Minimum direct gaps calculated for crystals that contain aluminium

The table lists the minimum direct gaps of 12 crystals that contain aluminium, calculated with PBEsol+D3(BJ) in GPAW 26.7.0. The structures used here had been relaxed with PBEsol in a previous step. The column with the mean atomic mass follows from the formula alone.

| crystal | structure | mean atomic mass (u) | minimum direct gap (eV) |
|---|---|---|---|
| AlP | zinc blende | 28.98 | 3.18 |
| AlGa2N3 | P3m1 | 34.74 | 2.40 |
| Al3Ga2InN6 | Cm | 34.94 | 1.91 |
| Al2GaInN4 | Pm | 36.82 | 1.84 |
| AlAgO2 | P6_3/mmc | 41.71 | 2.64 |
| Al3Ga2InP6 | Cm | 43.42 | 1.60 |
| Al2GaIn3N6 | P3m1 | 46.02 | 0.24 |
| AlGa2AsP2 | Imm2 | 50.55 | 1.68 |
| AlGaAsP | Pmc2_1 | 50.65 | 1.23 |
| AlAs | wurtzite | 50.95 | 1.71 |
| Al3Ga2InAs6 | Cm | 65.40 | 0.90 |
| Al3Ga2InSb6 | Cm | 88.81 | 0.57 |

As a tendency, the minimum direct gap is smaller for the crystals with a higher mean atomic mass. AlAs does not follow this tendency: its mean atomic mass is higher than that of Al2GaIn3N6 (50.95 u compared with 46.02 u), yet its minimum direct gap is larger (1.71 eV compared with 0.24 eV).